Calculated values of density of states near the Fermi level, mean nearest-neighbour distance and formation energy are reported here for 10 crystals that contain caesium. They were obtained with VASP 6.6.1 at the PBEsol level. The mean atomic mass requires no calculation, being determined by the composition of each crystal.

```
crystal,structure,DOS within 0.2 eV of the Fermi level (states/eV per atom),mean atomic mass (u),mean nearest-neighbour distance (Å),formation energy (eV/atom)
Cs2InAuI6,P4/mmm,0.13,134,3.140,-1.00
Cs2AuBr4,I4/mmm,0.34,112,2.926,-1.24
Cs3ErBr6,Fm-3m,0.84,105,3.113,-1.89
Cs2LiAsBr6,P4/mmm,0.22,83,2.811,-1.33
CsCu4Se3,P4/mmm,0.42,78,2.563,-0.37
CsKCa2As2,Pmmm,0.31,67,3.131,-0.62
CsMn2P2,I4/mmm,0.67,61,2.510,-0.52
CsCuCl3,P6_3/mmc,0.75,61,2.638,-1.16
CsV2P2,I4/mmm,0.87,59,2.602,-0.53
Cs2InCoF6,Fm-3m,0.87,55,2.280,-2.25
```

In most cases, a crystal whose mean atomic mass is higher has a density of states near the Fermi level that is lower. A comparison of Cs3ErBr6 and CsKCa2As2 runs against this tendency. Cs3ErBr6 has the higher mean atomic mass of the two (105 u against 67 u), while its density of states near the Fermi level (0.84 states/eV per atom) is higher than that of CsKCa2As2 (0.31 states/eV per atom). The calculations say nothing about whether all of these crystals can be made. Some of them have so far been described only on paper.